The mean nearest-neighbour distance and density of crystals of space group Cm

The following table presents calculated values of the mean nearest-neighbour distance and density for 8 crystals of space group Cm. The calculations were performed in LAMMPS with EAM. Whereas the other quantities were calculated, the mean atomic mass is fixed by the chemical formula.

| crystal | mean nearest-neighbour distance (Å) | density (g/cm³) | mean atomic mass (u) |
|---|---|---|---|
| TaW3Mo2 | 2.736 | 15.840 | 154 |
| TaWMo3 | 2.732 | 13.468 | 131 |
| Al5CoPt | 2.703 | 6.105 | 56 |
| NiAuPdPt | 2.693 | 16.040 | 139 |
| FeCo2Pd3 | 2.586 | 10.346 | 82 |
| Fe3CoPt3 | 2.509 | 15.487 | 116 |
| Ni5Cu | 2.483 | 8.851 | 60 |
| AlFe3Co | 2.473 | 6.922 | 51 |

The mean atomic mass and the mean nearest-neighbour distance tend to increase together: crystals with a higher mean atomic mass mostly show a larger mean nearest-neighbour distance. The tendency does not hold for Fe3CoPt3 and Al5CoPt. The mean atomic mass is 116 u for Fe3CoPt3 and 56 u for Al5CoPt, but the mean nearest-neighbour distance of Fe3CoPt3, 2.509 Å, is smaller than the 2.703 Å of Al5CoPt. The mean nearest-neighbour distance ranges from 2.473 Å for AlFe3Co to 2.736 Å for TaW3Mo2.